# Crystals of two elements: calculated band gaps

Calculations with PBEsol+D3(BJ) in GPAW supplied the band gaps shown here for 19 crystals of two elements. Structures used here were relaxed beforehand with PBE+D3(BJ). Mean atomic mass is not a calculated result but follows from the chemical formula.

| crystal | structure | band gap (eV) | mean atomic mass (u) |
|---|---|---|---|
| GaSe | P-6m2 | 0.699 | 74.35 |
| CuSe | P6_3/mmc | 0.000 | 71.26 |
| NaI | I4_1/amd | 2.493 | 74.95 |
| GaN | P6_3mc | 1.296 | 41.87 |
| SbBr3 | C2/m | 2.120 | 90.37 |
| P2S3 | C2/m | 0.000 | 31.63 |
| InSe | P-6m2 | 0.200 | 96.90 |
| TeF4 | P2_12_12_1 | 3.754 | 40.72 |
| SeO2 | Pmc2_1 | 3.452 | 36.99 |
| Sb2S3 | C2/m | 0.692 | 67.94 |
| CuSe | NiAs type | 0.000 | 71.26 |
| InTe | R3m | 0.146 | 121.21 |
| SnO | Cmc2_1 | 1.090 | 67.35 |
| CdCl2 | R-3m | 3.270 | 61.10 |
| GaSe | R3m | 0.672 | 74.35 |
| NaI | rock salt | 3.621 | 74.95 |
| GaN | WC type | 0.000 | 41.87 |
| CdBr2 | P-3m1 | 2.656 | 90.74 |
| GaS | rock salt | 0.000 | 50.89 |

Sorted by mean atomic mass, the crystals fall in no recognizable order of band gap. Averaged over the 3 crystals that contain sulfur, the band gap is 0.231 eV. For the rest, it is 1.592 eV. For NaI (I4_1/amd) and GaSe (R3m), the mean atomic mass hardly differs (74.95 u against 74.35 u), while the band gap does (2.493 eV against 0.672 eV).